### Crystals that contain bismuth: minimum optical phonon frequencies

These 17 crystals that contain bismuth are listed with their minimum optical phonon frequencies, which we calculated with PET-OMAD-S in UPET 0.3.1. The mean atomic mass column comes from the formula alone, not from the calculations.

| crystal | structure | mean atomic mass (u) | min. optical phonon at Γ (cm⁻¹) |
|---|---|---|---|
| InBi2N3 | Immm | 96 | −218.85 |
| NaBi2 | cubic Laves | 147 | 15.29 |
| LiPdRhBi | F-43m | 106 | 110.49 |
| LuScBiSb | R3m | 138 | 84.69 |
| Pb3BiN | Pm-3m | 169 | −156.79 |
| LuBi2IO4 | P4/mmm | 98 | 47.96 |
| BaLaBi | Imm2 | 162 | 19.75 |
| Li3Bi | Fm-3m | 57 | 164.69 |
| Al5BiSb4 | I-4m2 | 83 | 44.02 |
| Li2TlBiCl6 | Fm-3m | 64 | −146.51 |
| BiSbO4 | I4_1/a | 66 | 58.44 |
| Mg3Cu3Bi4 | P-43m | 110 | −43.27 |
| Mg3Bi2 | Pn-3m | 98 | −42.03 |
| Cu3BiSe4 | C2/m | 89 | −39.39 |
| Ga2InBi3N6 | P3m1 | 80 | −37.84 |
| ScPb2BiS6 | Fm-3m | 86 | −163.57 |
| Sr6BiPN2 | Fm-3m | 79 | −48.84 |

There is no clear pattern between minimum optical phonon frequency and mean atomic mass across these crystals. When a phonon frequency in the table is negative, read it as imaginary. The structure with that frequency is not stable in this form.